Listed below are 13 crystals that contain indium together with their mean nearest-neighbour distance, elastic constant C13 and Debye temperature. These quantities were computed with LDA, and the calculations were run in Quantum ESPRESSO.

| crystal | mean nearest-neighbour distance (Å) | C13 (GPa) | elastic Debye temperature (K) |
|---|---|---|---|
| GaInCdTe4 (I-4) | 2.66 | 26.9 | 184 |
| InP (wurtzite) | 2.52 | 39.8 | 298 |
| In3As2P (I-4m2) | 2.57 | 50.9 | 258 |
| In2AsP (I-42d) | 2.55 | 52.4 | 268 |
| In3AsP2 (I-4m2) | 2.54 | 53.8 | 279 |
| ScInO3 (P6_3/mmc) | 2.06 | 103.5 | 492 |
| GaInO3 (R3c) | 1.96 | 115.9 | 510 |
| InB2N3 (P3m1) | 1.61 | 122.0 | 745 |
| InCuO2 (P6_3/mmc) | 1.89 | 122.3 | 345 |
| ScInN2 (P-4m2) | 2.09 | 132.1 | 397 |
| GaInO3 (P6_3/mmc) | 1.97 | 146.1 | 510 |
| AlInO3 (P6_3/mmc) | 1.92 | 149.3 | 609 |
| InBN2 (P-4m2) | 1.76 | 166.4 | 666 |

- Of all the entries, InB2N3 shows the highest Debye temperature (745 K), while GaInCdTe4 shows the lowest Debye temperature (184 K).
- The table shows a tendency for the Debye temperature to decrease as the mean nearest-neighbour distance increases, such that crystals with a larger mean nearest-neighbour distance mostly have a lower Debye temperature.
- One deviation concerns GaInO3 (P6_3/mmc) and InCuO2. The mean nearest-neighbour distance is larger for GaInO3 (P6_3/mmc), at 1.97 Å against 1.89 Å, but the Debye temperature of GaInO3 (P6_3/mmc), 510 K, is higher than that of InCuO2, 345 K.
- A comparison of averages gives a mean Debye temperature of 603 K for the 3 crystals that contain nitrogen, against 375 K for all other entries.
- With mean nearest-neighbour distances of 1.89 Å and 1.92 Å, InCuO2 and AlInO3 are nearly alike in this respect. Their Debye temperatures, however, are 345 K and 609 K respectively.